The table covers 11 single layers that contain sulfur. Their electron affinity and minimum direct gap were not measured but calculated, using PBEsol as implemented in SIESTA 5.4.2.

\begin{tabular}{lrr}
\hline
crystal & electron affinity (eV) & minimum direct gap (eV) \\
\hline
TiSn2S6 & 5.8 & 0.92 \\
HfMoSnS6 & 5.6 & 0.28 \\
Hf2SnS6 & 5.5 & 1.50 \\
ZrS2 & 5.4 & 1.59 \\
ZrHfS4 & 5.3 & 1.01 \\
ZrHf2S6 & 5.2 & 1.12 \\
BiSb3S6 & 5.2 & 1.04 \\
InS & 4.5 & 2.04 \\
WS2 & 3.8 & 1.99 \\
GaS & 3.6 & 2.93 \\
PbS & 2.9 & 1.58 \\
\hline
\end{tabular}

- Where the minimum direct gap was larger, the electron affinity was mostly smaller.
- An example that did not follow was InS against PbS. The minimum direct gap was 2.04 eV for InS and 1.58 eV for PbS, yet the electron affinity of InS (4.5 eV) was larger than that of PbS (2.9 eV).
- ZrS2 compared with ZrHf2S6 is an exception too. Although the minimum direct gap of ZrS2 is larger (1.59 eV against 1.12 eV), its electron affinity is larger: 5.4 eV against 5.2 eV.
- A close match in minimum direct gap (1.59 eV for ZrS2, 1.58 eV for PbS) did not carry over to the electron affinity, which was 5.4 eV and 2.9 eV respectively.
- The mean electron affinity was 5.6 eV for the 3 crystals that contain tin and 4.5 eV for the rest.